For 19 crystals that contain cobalt, the net spin moment per atom, degree of spin polarisation near the Fermi level, density of states near the Fermi level and formation energy were computed with PBEsol using Quantum ESPRESSO 7.5, and the results are collected in the following table.

| crystal | structure | net moment per atom (μB) | degree of spin polarisation (%) | DOS within 0.2 eV of the Fermi level (states/eV per atom) | formation energy (eV/atom) |
|---|---|---|---|---|---|
| CoPd | CsCl type | 1.129 | 88 | 1.64 | 0.21 |
| CoPt | CsCl type | 1.162 | 87 | 1.66 | 0.12 |
| CoNi3 | I4/mmm | 0.923 | 76 | 1.33 | 0.00 |
| Ti2TaCo6 | C222 | 0.358 | 71 | 1.14 | −0.15 |
| Zn2Fe3Co3C2 | P4mm | 0.520 | 70 | 0.72 | −0.04 |
| Co2AuSn | P-6m2 | 0.631 | 64 | 1.14 | 0.29 |
| Fe3CoNiPd | Amm2 | 1.750 | 63 | 0.83 | 0.01 |
| Fe2CoCu3Pt2 | Pmm2 | 1.073 | 62 | 0.68 | −0.03 |
| MnCoB2 | P2_1/m | 0.477 | 50 | 0.63 | −0.45 |
| CoCu3 | Cmme | 0.428 | 47 | 0.58 | 0.08 |
| SrCoCO2 | P4/mmm | 0.140 | 45 | 0.65 | −0.70 |
| NbAlCo2 | Heusler | 0.497 | 39 | 0.39 | −0.41 |
| Mn2FeCo | Immm | 1.645 | 38 | 1.34 | 0.11 |
| V2MnCo | P4/mmm | 0.388 | 38 | 0.88 | −0.19 |
| MnCoSb4 | P2/m | 0.310 | 36 | 0.48 | −0.10 |
| MnFe2Co | Immm | 2.005 | 34 | 0.97 | 0.05 |
| Sr2CrCoO6 | P4/mmm | 0.320 | 32 | 0.66 | −2.17 |
| MnFeCo2Ni | Fmm2 | 1.520 | 13 | 1.42 | 0.11 |
| Al3CoIr4 | P3m1 | 0.128 | 8 | 0.63 | −0.38 |

The net spin moments per atom range from 0.128 μB for Al3CoIr4 to 2.005 μB for MnFe2Co. A broad positive relation between formation energy and net spin moment per atom is observed: a higher formation energy mostly goes with a larger net spin moment per atom. This does not hold for Co2AuSn compared with Fe3CoNiPd. With a higher formation energy, 0.29 eV/atom versus 0.01 eV/atom, Co2AuSn nonetheless has a smaller net spin moment per atom, 0.631 μB versus 1.750 μB. For the subset of 6 crystals that contain iron, the average net spin moment per atom amounts to 1.419 μB, whereas the other crystals average 0.530 μB.